**Calculated band gap, mean nearest-neighbour distance and formation energy for crystals of space group R-3 that contain tin**

Here are 17 crystals of space group R-3 that contain tin with their band gap, mean nearest-neighbour distance and formation energy. These values come from r2SCAN calculations run in the unnamed code.

```
crystal,band gap (eV),mean nearest-neighbour distance (Å),formation energy (eV/atom)
PdSnH6,0.0,1.71,0.2140
SnSb7,0.0,2.96,0.1385
CuAg5Sn6,0.0,2.74,0.0932
CuAg4AuSn6,0.0,2.75,0.0574
CuAg3Au2Sn6,0.0,2.74,-0.0094
CuAu5Sn6,0.0,2.75,-0.1061
NiAu5Sn6,0.0,2.71,-0.1349
Ni5AuSn6,0.0,2.55,-0.1949
PdSnBr6,0.0,2.61,-0.6257
MgSnSe3,0.6,2.67,-0.7754
PdSnCl6,0.0,2.48,-0.8072
SnPb3O6,1.1,2.18,-1.3037
MoSnH2O6,2.1,1.55,-1.3776
ZnSnO3,2.2,2.03,-1.7200
MgSnO3,3.5,2.04,-2.3093
CaSnO3,3.8,2.10,-2.4876
ZnSnF6,4.6,1.98,-2.6885
```

On the whole, mean nearest-neighbour distance and band gap move in opposite directions here. Where the mean nearest-neighbour distance is larger, the band gap is usually smaller. For MgSnSe3 and PdSnH6, the mean nearest-neighbour distance is 2.67 Å and 1.71 Å, and the band gap is 0.6 eV and 0.0 eV. Here the crystal with the larger mean nearest-neighbour distance has the larger band gap, against the tendency.

CaSnO3 and MoSnH2O6 are also an exception. The mean nearest-neighbour distance of CaSnO3 (2.10 Å) is larger than that of MoSnH2O6 (1.55 Å), and still the band gap of CaSnO3 (3.8 eV) is larger than the 2.1 eV of MoSnH2O6. If you sort by mean nearest-neighbour distance, SnSb7 comes out on top with 2.96 Å and MoSnH2O6 at the bottom with 1.55 Å.